### Table of mean nearest-neighbour distance, minimum optical phonon frequency, formation energy and maximum zone-centre phonon frequency without LO shift for crystals that contain oxygen

Mean nearest-neighbour distance, minimum optical phonon frequency, formation energy and maximum zone-centre phonon frequency without LO shift were calculated for 7 crystals that contain oxygen with PBE in Quantum ESPRESSO and are collected below.

\begin{tabular}{lrrrrr}
\hline
crystal & structure & mean nearest-neighbour distance (Å) & min. optical phonon at Γ (cm⁻¹) & formation energy (eV/atom) & max. phonon at Γ, no LO shift (cm⁻¹) \\
\hline
LiAgSO4 & P6\_3 & 1.71 & -99.04 & -1.329 & 1141 \\
LaAgSeO & P3m1 & 2.48 & 43.18 & -1.652 & 282 \\
SiO2 & R32 & 1.63 & 58.82 & -2.745 & 1123 \\
RbLiSO4 & P6\_3 & 1.78 & 59.06 & -1.900 & 1139 \\
LiYSO & P3m1 & 2.19 & 121.50 & -2.295 & 481 \\
ZrHfTi2O8 & I-4 & 1.91 & 130.55 & -3.247 & 753 \\
ScAlO3 & R3c & 1.93 & 227.59 & -3.212 & 678 \\
\hline
\end{tabular}

In most rows a higher formation energy goes with a lower minimum optical phonon frequency. Exception: RbLiSO4 has the higher formation energy (-1.900 eV/atom vs -2.745 eV/atom for SiO2), but its minimum optical phonon frequency is higher (59.06 cm⁻¹ vs 58.82 cm⁻¹). LiAgSO4 has the highest formation energy in the table, -1.329 eV/atom. ZrHfTi2O8 has the lowest, -3.247 eV/atom. Averaged over the 3 crystals that contain sulfur, the formation energy is -1.841 eV/atom. Over the rest it is -2.714 eV/atom. The phonon frequencies are tabulated below, with imaginary frequencies written as negative numbers. A structure with one or more of these is not stable in this form.